**The longitudinal speed of sound and formation energy of crystals that contain beryllium from calculation**

For each of 19 crystals that contain beryllium, the table gives the longitudinal speed of sound and formation energy as calculated with PBE in the unnamed code.

| crystal | longitudinal speed of sound (km/s) | formation energy (eV/atom) |
|---|---|---|
| BeAl2O4 (P2_1/m) | 9.26 | -2.881 |
| Zn3Be2Te3Se2 (R3m) | 4.17 | -0.492 |
| Be2Al3GaO8 (Pm) | 8.52 | -2.668 |
| MgBe3O4 (I-42m) | 10.27 | -2.607 |
| CaBe2AsP (C2/m) | 6.75 | -0.682 |
| Be3HgO4 (I-42m) | 6.34 | -1.838 |
| ZnBe3Se4 (P-43m) | 5.35 | -0.748 |
| BeSnP2 (I-42d) | 5.99 | -0.244 |
| Ti8Mn4Be3Os (Pm-3m) | 6.14 | -0.268 |
| Be3Cd3Se5S (P3m1) | 4.21 | -0.612 |
| BeCdSn2P4 (I-4) | 5.14 | -0.159 |
| Be3CdO4 (I-42m) | 7.60 | -2.088 |
| Ca2Be4As3P (Cm) | 6.26 | -0.648 |
| Be3PbO4 (P-62c) | 6.23 | -2.231 |
| Be3CoO4 (I-42m) | 9.14 | -2.105 |
| CaBe3O4 (I-42m) | 8.52 | -2.501 |
| BeAlGaO4 (P2_1/m) | 7.90 | -2.461 |
| Be2CdHgS4 (P3m1) | 4.57 | -0.577 |
| ZnBe3O4 (I-42m) | 9.05 | -2.324 |

At the top of the formation energy range is BeCdSn2P4 with -0.159 eV/atom, and at the bottom is BeAl2O4 with -2.881 eV/atom. Where the formation energy is higher, the longitudinal speed of sound is mostly lower. The tendency does not hold for BeSnP2 and Be3Cd3Se5S. With -0.244 eV/atom against -0.612 eV/atom, BeSnP2 has the higher formation energy, but its longitudinal speed of sound, 5.99 km/s, is higher than that of Be3Cd3Se5S, 4.21 km/s. The same kind of exception appears when I compare CaBe2AsP with Be3PbO4. The formation energy of CaBe2AsP is -0.682 eV/atom and that of Be3PbO4 is -2.231 eV/atom, so CaBe2AsP has the higher formation energy. Even so, the longitudinal speed of sound of CaBe2AsP (6.75 km/s) is higher than that of Be3PbO4 (6.23 km/s). The 10 crystals that contain oxygen have a mean formation energy of -2.370 eV/atom, the others a mean of -0.492 eV/atom.

The calculations here do not establish that each crystal can be made. A few of them exist only on paper.